## Results for crystals of space group Pm that contain silicon: lattice parameter b and volume per atom

Here I collect 15 crystals of space group Pm that contain silicon together with their lattice parameter b and volume per atom. All values come from my own SevenNet-l3i5 calculations in SevenNet 0.13.0.

| crystal | b (Å) | volume per atom (Å³) |
|---|---|---|
| Si5Ge11 | 3.990 | 22.659 |
| La2MnCoSiGe | 4.159 | 20.653 |
| Be2Si2AsP3 | 3.635 | 17.380 |
| ZrTiSiGe | 3.773 | 17.146 |
| PdPt3SiGe3 | 3.670 | 16.481 |
| Hf2V2Si3Ge | 3.696 | 15.743 |
| Pd2Pt2Si3Ge | 3.577 | 15.675 |
| PdPtIr2Si4 | 3.524 | 14.958 |
| NiPd3Pt2Si3 | 3.630 | 14.029 |
| Ni2PtIrSi4 | 3.522 | 13.653 |
| Ni2PtRuSi4 | 3.302 | 13.498 |
| Si3GeSn2N8 | 3.121 | 12.927 |
| Ni6Ru2Si3Ge | 3.735 | 11.985 |
| ZrHf2SiO8 | 3.561 | 11.494 |
| Si3Ge2CN8 | 2.935 | 10.572 |

Of the crystals in the table, Si5Ge11 has the largest volume per atom (22.659 Å³) and Si3Ge2CN8 the smallest (10.572 Å³). Where the lattice parameter b is larger, the volume per atom is mostly larger as well. Not every pair fits. For Ni6Ru2Si3Ge and Pd2Pt2Si3Ge the lattice parameter b is 3.735 Å and 3.577 Å, the volume per atom 11.985 Å³ and 15.675 Å³, so Ni6Ru2Si3Ge has the smaller volume per atom in spite of its larger lattice parameter b. I would single out ZrTiSiGe and Ni6Ru2Si3Ge: close in lattice parameter b (3.773 Å, 3.735 Å), clearly apart in volume per atom (17.146 Å³, 11.985 Å³).

Keep in mind that some of these crystals exist only on paper, and calculations like these do not show which of them can be made.